We calculate the formation energy and density of 11 crystals of three elements with PET-OMAD-S, using UPET 0.3.1, and collect the results below. The formula alone sets the mean atomic mass, so this column is not a calculated result.

```
crystal   structure  formation energy (eV/atom)  mean atomic mass (u)  density (g/cm³)
SiGe2Sn        Pmm2                      0.0765                 73.01             4.90
Si5Ge6Sn         Cm                      0.0345                 57.91             4.32
Ti6InPb       P-6m2                     -0.1510                 76.15             7.14
GaAgTe2        Ima2                     -0.1573                108.20             5.91
In2PBr       Pmn2_1                     -0.2375                 85.13             5.35
Al2SbAs       F-43m                     -0.2408                 62.66             4.01
Al5B2P7         R3m                     -0.3135                 26.67             2.48
SrCu2As2      P-3m1                     -0.4097                 72.91             6.05
TiTa2Ru3     P4/mmm                     -0.4592                118.83            13.15
WMoN2         P-3m1                     -0.5119                 76.95            12.93
Zr4AuP       P4/mcc                     -0.7552                 98.81             8.50
```

- TiTa2Ru3 has the highest density in the table, at 13.15 g/cm³, and Al5B2P7 the lowest, at 2.48 g/cm³.
- In general, where the density is higher, the mean atomic mass is higher too.
- WMoN2 and GaAgTe2 go the other way. WMoN2 has the higher density, 12.93 g/cm³ against 5.91 g/cm³, and still its mean atomic mass is lower, 76.95 u against 108.20 u.
- The crystal GaAgTe2 is less dense than WMoN2 even though its atoms are heavier. They take up more room, 30.38 Å³ per atom against 9.88 Å³, and since density is mean atomic mass divided by volume per atom, the extra room accounts for the difference.